For 8 crystals of space group P2_1/m that contain carbon, the table gives lattice parameters a. The values come from PET-OMAD-S calculations that I run in UPET 0.3.1. The column with the mean atomic mass needs no calculation beyond the formula.

| crystal | mean atomic mass (u) | a (Å) |
|---|---|---|
| Ti2SiC | 34.0 | 4.6996 |
| Nb4CN | 66.3 | 4.8830 |
| LaCN2Cl | 42.9 | 5.3503 |
| HfTa2C3 | 96.1 | 5.5025 |
| ZrTa2C3 | 81.5 | 5.5234 |
| Hf3CN2 | 95.9 | 5.5577 |
| Si3C | 24.1 | 5.7606 |
| Ge3C | 57.5 | 5.9714 |

Between the lattice parameter a and the mean atomic mass, this table shows no clear relation.